## Crystals that contain manganese compared by elastic constant C44, minimum optical phonon frequency, Debye temperature and elastic constant C13

Calculations with PET-OMat-S in UPET provide the elastic constant C44, minimum optical phonon frequency, Debye temperature and elastic constant C13 of the 7 crystals that contain manganese shown in the table below.

\begin{tabular}{lrrrr}
\hline
crystal & C44 (GPa) & min. optical phonon at Γ (cm⁻¹) & elastic Debye temperature (K) & C13 (GPa) \\
\hline
VMnP2 (P-3m1) & 202.2 & 225 & 581 & 157.1 \\
MnNiP2 (P-3m1) & 118.4 & 155 & 515 & 53.3 \\
MnFe2Co (P4mm) & 115.1 & 197 & 485 & 89.3 \\
Ti2VMn4W (R-3m) & 119.5 & 159 & 463 & 159.3 \\
MnCo3 (R-3m) & 59.2 & 103 & 402 & 71.8 \\
Mn2Co5Pt3 (P3m1) & 31.3 & 16 & 326 & 107.8 \\
MnFeW2 (P4/mmm) & 103.5 & 109 & 277 & 222.9 \\
\hline
\end{tabular}

The minimum optical phonon frequency is highest for VMnP2, at 225 cm⁻¹, and lowest for Mn2Co5Pt3, at 16 cm⁻¹. In general, the elastic constant C44 increases with the minimum optical phonon frequency, although the correspondence is not strict. MnFe2Co departs from this trend. Its minimum optical phonon frequency is higher than that of MnNiP2 (197 cm⁻¹ against 155 cm⁻¹), yet its elastic constant C44 is lower (115.1 GPa against 118.4 GPa).